**Calculated formation energy and density of states near the Fermi level of crystals of space group P-6m2**

The table brings together 7 crystals of space group P-6m2 and their formation energy and density of states near the Fermi level, every figure the result of a calculation with r2SCAN, run in VASP.

| crystal | formation energy (eV/atom) | DOS within 0.2 eV of the Fermi level (states/eV per atom) |
|---|---|---|
| Rh9Mo | -0.01 | 1.41 |
| TiAlWC | -0.50 | 0.55 |
| Ag3Pd3Sn2 | -0.21 | 0.41 |
| Be3InBi2P | 0.17 | 0.34 |
| NbVN2 | -1.31 | 0.12 |
| ZrWN2 | -0.89 | 0.11 |
| SiSn3 | 0.12 | 0.08 |

Of all the crystals here, Be3InBi2P has the highest formation energy, at 0.17 eV/atom, and NbVN2 the lowest formation energy, at -1.31 eV/atom. Knowing the formation energy of a crystal in this table tells one little about its density of states near the Fermi level.